### Elastic constant C12, minimum optical phonon frequency and mean nearest-neighbour distance for crystals that contain aluminium

I ran MACE-MPA-0 calculations in MACE 0.3.16 for 13 crystals that contain aluminium, and the table gives the resulting elastic constant C12, minimum optical phonon frequency and mean nearest-neighbour distance. The mean atomic mass requires no calculation beyond the formula itself.

| crystal | structure | C12 (GPa) | mean atomic mass (u) | min. optical phonon at Γ (cm⁻¹) | mean nearest-neighbour distance (Å) |
|---|---|---|---|---|---|
| Al3In2BN6 | P3m1 | 497 | 34 | 55.07 | 1.8536 |
| Al2CoNi2 | I4/mmm | 146 | 46 | 148.76 | 2.4485 |
| LaLuAl2O6 | P4/mmm | 134 | 46 | -107.67 | 2.0104 |
| Ti2AlN3 | P6_3mc | 130 | 27 | 84.00 | 1.9376 |
| Al2NiCu | P4/mmm | 129 | 44 | 133.69 | 2.5114 |
| Al6Co5Rh | P4/mmm | 128 | 47 | 79.39 | 2.4837 |
| LuSc3AlN5 | R3m | 117 | 41 | 105.79 | 2.2260 |
| LuScAl2O6 | P4/mmm | 111 | 37 | -239.45 | 1.9710 |
| AlPb2SbO6 | P4/mmm | 94 | 66 | -26.17 | 2.1237 |
| Al3CoAg | P3m1 | 78 | 50 | 135.43 | 2.4815 |
| HfAl8Co4 | I4/mmm | 68 | 48 | 75.10 | 2.5227 |
| Al5Sb2P3 | R3m | 52 | 47 | 46.35 | 2.4546 |
| Lu2MgAl | Heusler | 46 | 100 | 75.91 | 3.1288 |

Crystals with a higher elastic constant C12 tend to have a lower mean atomic mass, although the trend is not strict. One departure from the trend: Al2CoNi2 has a higher elastic constant C12 than LuScAl2O6 (146 GPa versus 111 GPa), while its mean atomic mass is higher (46 u versus 37 u). The negative frequencies in this table are imaginary frequencies written in the usual way, and they show that the structure is unstable in this particular form.